# Table of maximum atomic spin moment and change in volume per atom for iron-doped crystals

Listed here are maximum atomic spin moment and change in volume per atom for 10 iron-doped crystals. They were obtained from calculations with the unnamed plane-wave code at the PBEsol level.

```
crystal  crystal structure                      defect  max. spin moment of an atom (μB)  change in volume (%)
MnRu2Sb            Heusler  Fe-doped, cell of 32 atoms                              3.56                 0.033
TiCo2          cubic Laves  Fe-doped, cell of 24 atoms                              0.90                 0.090
AlCuO2            P6_3/mmc  Fe-doped, cell of 32 atoms                              2.62                 0.097
MnGaCo2            Heusler  Fe-doped, cell of 32 atoms                              2.65                 0.015
Ti2GaN            P6_3/mmc  Fe-doped, cell of 32 atoms                              2.21                -0.672
Co                     fcc  Fe-doped, cell of 27 atoms                              2.55                 0.318
W                      bcc  Fe-doped, cell of 32 atoms                              2.23                -0.717
GeO2              P4_12_12  Fe-doped, cell of 24 atoms                              2.85                 0.888
MnPt3           Cu3Au type  Fe-doped, cell of 32 atoms                              3.81                -0.059
MnCrAs              P4/nmm  Fe-doped, cell of 24 atoms                              2.68                -0.203
```

In this table the change in volume per atom is largest for Fe-doped GeO2 and smallest for Fe-doped W, with values of 0.888 % and -0.717 %. In these data the maximum atomic spin moment is not a useful indicator of the change in volume per atom.